Calculations with PBE, run in VASP, supply the volume per atom and density of states near the Fermi level of the 15 crystals of space group P-4m2 in the table.

```
crystal,volume per atom (Å³),DOS within 0.2 eV of the Fermi level (states/eV per atom)
Zr2Al3In3,20.1,0.525
InCuH2O2,11.3,0.113
SiGe2C,17.0,0.067
Sc3Ta3Cd2,20.2,0.772
TiAlSb2,31.1,0.931
BiSbO4,13.3,0.262
TiW7,16.4,0.680
Mn2Co3Pd3,13.4,1.085
Mn2Ni3Pd3,13.3,0.872
AlPN2,11.1,0.189
Ca2SnPb3Sb2,29.2,0.567
Mn3Fe3Sn2N2,12.0,0.843
Co2CuAuAs2,14.6,0.822
CrFeNi3Pt3,13.2,1.157
Sc2Fe3Ru3C2,12.5,0.927
```

The density of states near the Fermi level varies from crystal to crystal without any evident link to the volume per atom. TiAlSb2 has the largest volume per atom in the table, 31.1 Å³, and AlPN2 the smallest, 11.1 Å³. Of the crystals in the table, 3 contain antimony. Their mean volume per atom is 24.5 Å³, against 14.6 Å³ for the remainder.